# Computed density of states near the Fermi level and change in volume per atom of point defects in crystals that contain silicon

The table covers 15 point defects in crystals that contain silicon. Their density of states near the Fermi level and change in volume per atom were not measured but calculated, using PBEsol as implemented in VASP.

```
crystal,crystal structure,defect,DOS within 0.4 eV of the Fermi level (states/eV per atom),change in volume (%)
Si4C,I-4m2,2.5% Sb,0.13,1.232
W2MoSi6,Fmmm,"Ge-doped, cell of 27 atoms",0.13,0.631
Si2GeC,P-4m2,"Sb-doped, cell of 32 atoms",0.17,1.958
ZnSiBiAs,R3m,"Sn-doped, cell of 28 atoms",0.17,1.591
SiGe3Sn4,P3m1,"6.25% In, +3% biaxial strain in the (0001) plane",0.17,0.324
BaMg4Si3,P4/mmm,8.33% Ge,0.19,0.263
CaIn2Si2,P4mm,8.33% Pb,0.23,1.256
TiTaSi4,F222,16.7% Sc,0.27,0.824
Ni3PdSi4,Pm,6.25% In,0.28,2.159
PdPtSi2,Pmc2_1,25% Zn,0.29,0.125
CaSi2,R-3m,"Y-doped, cell of 36 atoms",0.31,-0.693
TaSiC2,P3m1,16.7% Al,0.31,1.494
ZrTiSi2Ge2,P2,"Hf-doped, cell of 24 atoms",0.35,-0.368
MoSiC2,R3m,"Ga-doped, cell of 28 atoms",0.43,1.260
CoSi,CsCl type,6.25% Pt,0.72,2.569
```

Knowing the change in volume per atom of a crystal here gave no clear indication of its density of states near the Fermi level.